## Crystals that contain tin: effective hole mass and band gap from calculation

This table reports the effective hole mass and band gap of 12 crystals that contain tin, calculated with PBE using GPAW 26.7.0. Before these calculations, the structures had been relaxed with PBEsol.

```
crystal      structure  hole mass (mₑ)  band gap (eV)
Cd3SnTeSe3        P3m1           0.447           0.60
TiCd2SnO6           R3           1.275           2.24
SiGe2SnO8         Cmm2           1.392           1.77
SnC2O6            C222           2.383           2.26
BaSn2PbO6         Amm2           1.411           1.16
TiSnSe4O12         P-1           2.346           2.70
PtSnS4            Imma           0.672           0.78
SiGe2SnO8         Imm2           1.356           1.81
SnPb3F8          Pm-3m           2.305           3.53
SnF2        P2_12_12_1           1.622           3.23
Hf3SnO8           Immm           1.885           2.60
InSnBr3           Pnma           0.730           1.79
```

The smallest effective hole mass is found for Cd3SnTeSe3 (0.447 mₑ), the largest effective hole mass for SnC2O6 (2.383 mₑ). Moving to entries with a larger band gap, one usually finds that the effective hole mass is larger as well. This does not hold for TiCd2SnO6 compared with BaSn2PbO6. With a larger band gap, 2.24 eV versus 1.16 eV, TiCd2SnO6 nonetheless has a smaller effective hole mass, 1.275 mₑ versus 1.411 mₑ. The tendency is also broken by SnF2 and SnC2O6, since SnF2, despite its larger band gap (3.23 eV, compared with 2.26 eV for SnC2O6), has an effective hole mass of 1.622 mₑ, which is smaller than the 2.383 mₑ of SnC2O6. A similar band gap does not guarantee a similar effective hole mass: TiCd2SnO6 and SnC2O6 have 2.24 eV and 2.26 eV, respectively, but 1.275 mₑ and 2.383 mₑ. From calculations of this kind alone, it is not clear that all of these crystals can be made, and some exist only on paper.